**Calculated elastic constant C12 and volume per atom for crystals that contain nitrogen**

For 10 crystals that contain nitrogen, elastic constant C12 and volume per atom were calculated with r2SCAN using the unnamed plane-wave code. The results are tabulated below.

| crystal | structure | C12 (GPa) | volume per atom (Å³) |
|---|---|---|---|
| AlIn3As3N | P3m1 | 52.17 | 23.576 |
| In3AsPN | P3m1 | 52.76 | 22.995 |
| ScInN2 | P4/mmm | 76.44 | 12.047 |
| LaY4N5 | R-3m | 84.10 | 15.408 |
| Al4PN3 | P-43m | 121.96 | 12.599 |
| Zr2NbCN2 | P3m1 | 136.85 | 11.862 |
| InAlN2 | R-3m | 142.00 | 10.423 |
| TiNbN2 | P-3m1 | 192.18 | 10.088 |
| Ta2VN3 | P-6 | 218.72 | 10.665 |
| ZrTi2TaN4 | P4mm | 247.88 | 10.495 |

A higher elastic constant C12 generally goes with a smaller volume per atom in this set. The trend does not hold for Ta2VN3 and InAlN2. With 218.72 GPa against 142.00 GPa, the elastic constant C12 of Ta2VN3 is higher, while its volume per atom, 10.665 Å³ against 10.423 Å³, is larger. The tendency also fails for ZrTi2TaN4 and TiNbN2. With elastic constant C12 values of 247.88 GPa and 192.18 GPa, ZrTi2TaN4 has the higher elastic constant C12, yet its volume per atom, 10.495 Å³, is larger than that of TiNbN2, 10.088 Å³.